The table lists the mean nearest-neighbour distance and density of states near the Fermi level of 12 films with (101) faces that contain molybdenum. I calculated all values with PBEsol in the unnamed plane-wave code.

\begin{tabular}{lrrrr}
\hline
crystal & crystal structure & film & mean nearest-neighbour distance (Å) & DOS within 0.2 eV of the Fermi level (states/eV per atom) \\
\hline
CoMo(101) & – & 8 Å, Co at the surface & 2.501 & 1.268 \\
Ta3WMo2(101) & P4/mmm & 6.1 Å & 2.633 & 0.862 \\
CoIrMo2(101) & – & 8 Å, Ir at the surface & 2.568 & 1.030 \\
Ta5W4Mo(101) & P4/mmm & 12.6 Å & 2.697 & 0.721 \\
CoNiMo2(101) & – & 8 Å, Ni at the surface & 2.530 & 0.897 \\
CoRhMo2(101) & – & 8 Å, Rh at the surface & 2.555 & 1.095 \\
Ti2MoGe2(101) & P4/mbm & 12.3 Å & 2.519 & 0.652 \\
Ni4Mo(101) & I4/m & 11.9 Å & 2.440 & 1.026 \\
TaMoN(101) & P4/nmm & 5.7 Å & 2.091 & 0.745 \\
WMo8(101) & I4/mmm & 8.9 Å & 2.606 & 0.917 \\
TiNb2Mo3(101) & P4/mmm & 12.0 Å & 2.653 & 1.116 \\
VMo4Si2Ge(101) & I4/mcm & 8.6 Å & 2.511 & 0.785 \\
\hline
\end{tabular}

In this table, the mean nearest-neighbour distance and the density of states near the Fermi level show no clear relation. The largest mean nearest-neighbour distance in the table belongs to Ta5W4Mo(101) (2.697 Å), the smallest to TaMoN(101) (2.091 Å). Ta3WMo2(101) and TiNb2Mo3(101) have nearly the same mean nearest-neighbour distance (2.633 Å and 2.653 Å) but clearly different values of the density of states near the Fermi level (0.862 states/eV per atom and 1.116 states/eV per atom).